## A table of band gaps for crystals of space group Imm2

We calculated the band gaps of 6 crystals of space group Imm2 with HLE17, using VASP, and collected the results in the table below. All structures had been relaxed with r2SCAN before these calculations. The mean atomic mass comes straight from the formula, not from the calculations.

| crystal | band gap (eV) | mean atomic mass (u) |
|---|---|---|
| Al3Ga2As4P | 1.7 | 55.11 |
| Al3In2As4P | 1.4 | 64.12 |
| Al4AgAu3O8 | 1.3 | 58.42 |
| In4AgAu3O8 | 0.6 | 80.38 |
| Al3Sb2As4P | 0.0 | 65.51 |
| Cu2GeTe3 | 0.0 | 97.09 |

Ordering the crystals by rising mean atomic mass puts them roughly in order of falling band gap. Al3In2As4P and Al4AgAu3O8 are an exception. Al3In2As4P has a higher mean atomic mass than Al4AgAu3O8 (64.12 u and 58.42 u), but a larger band gap (1.4 eV and 1.3 eV).